**Calculated values of maximum atomic spin moment, density of states near the Fermi level and surface energy across films with (001) faces**

The table that follows reports the maximum atomic spin moment, density of states near the Fermi level and surface energy of 7 films with (001) faces, each calculated with PBEsol in VASP.

```
crystal	crystal structure	film	max. spin moment of an atom (μB)	DOS within 0.2 eV of the Fermi level (states/eV per atom)	surface energy (J/m²)
MnAl2FeSn2(001)	P-4m2	12.0 Å	2.209	0.7	1.011
Fe2As(001)	P4/nmm	11.5 Å	2.500	0.9	1.050
Fe3Co2(001)	I4/mmm	21.1 Å	2.913	0.9	2.948
CoRh(001)	C2/m	3.9 Å	1.915	1.5	2.587
NiAu(001)	C2/m	4.3 Å	0.541	1.5	1.569
Ni(001)	fcc	6.9 Å	0.700	1.8	2.627
Ni2Pd(001)	C2/c	6.3 Å	0.797	1.8	1.946
```

The values of the maximum atomic spin moment span from 0.541 μB, found for NiAu(001), to 2.913 μB, found for Fe3Co2(001). The density of states near the Fermi level and the maximum atomic spin moment largely run against each other, so a higher density of states near the Fermi level mostly comes with a smaller maximum atomic spin moment.

Compare Ni2Pd(001) with NiAu(001). The density of states near the Fermi level is higher for Ni2Pd(001) (1.8 states/eV per atom against 1.5 states/eV per atom), but the maximum atomic spin moment of Ni2Pd(001) is larger (0.797 μB against 0.541 μB). For the 3 crystals that contain nickel, the mean maximum atomic spin moment comes to 0.679 μB, against 2.384 μB for all others.